**Calculated density, volume per atom and Fermi velocity, crystals that contain nickel**

We calculate density, volume per atom and Fermi velocity for 13 crystals that contain nickel with revPBE, running SIESTA, and list the results below. The mean atomic mass is not a calculated result. It follows directly from the formula. revPBE usually gives volumes slightly larger than measured, and so densities slightly too low.

| crystal | density (g/cm³) | volume per atom (Å³) | mean Fermi velocity (×10⁵ m/s) | mean atomic mass (u) |
|---|---|---|---|---|
| NiW3 (Cu3Au type) | 16.753 | 15.12 | 5.1 | 152.55 |
| Ni2AuPb (Heusler) | 13.665 | 15.84 | 4.7 | 130.39 |
| Ni2AuBi (Heusler) | 13.448 | 16.15 | 4.6 | 130.83 |
| Ni2AuSn (Heusler) | 11.997 | 14.98 | 6.0 | 108.27 |
| Ni2AuSb (Heusler) | 11.902 | 15.21 | 4.9 | 109.03 |
| ZnNiRu2 (P4/mmm) | 10.118 | 13.38 | 2.9 | 81.55 |
| HfNiSi2 (P4/mmm) | 8.355 | 14.58 | 5.0 | 73.34 |
| FeNi (P4/mmm) | 8.146 | 11.67 | 4.5 | 57.27 |
| NiH (rock salt) | 7.491 | 6.62 | 3.8 | 29.85 |
| TiNi (P4/nmm) | 6.385 | 13.86 | 1.9 | 53.28 |
| ZrNiSi2 (P4/mmm) | 5.779 | 14.80 | 4.7 | 51.52 |
| TiNiSi2 (P4/mmm) | 5.167 | 13.08 | 4.1 | 40.68 |
| NiSi2 (fluorite) | 4.646 | 13.68 | 7.0 | 38.29 |

The volume per atom spans from 6.62 Å³ for NiH to 16.15 Å³ for Ni2AuBi. The mean atomic mass and the volume per atom tend to rise together here: a higher mean atomic mass usually comes with a larger volume per atom. Not every pair follows the pattern. For ZnNiRu2 and ZrNiSi2, the mean atomic masses are 81.55 u and 51.52 u, so ZnNiRu2 has the higher mean atomic mass, yet the volumes per atom are 13.38 Å³ and 14.80 Å³, and the volume per atom of ZnNiRu2 is the smaller one. Averaged over the 4 crystals that contain gold, the volume per atom is 15.54 Å³, against 12.98 Å³ for the rest.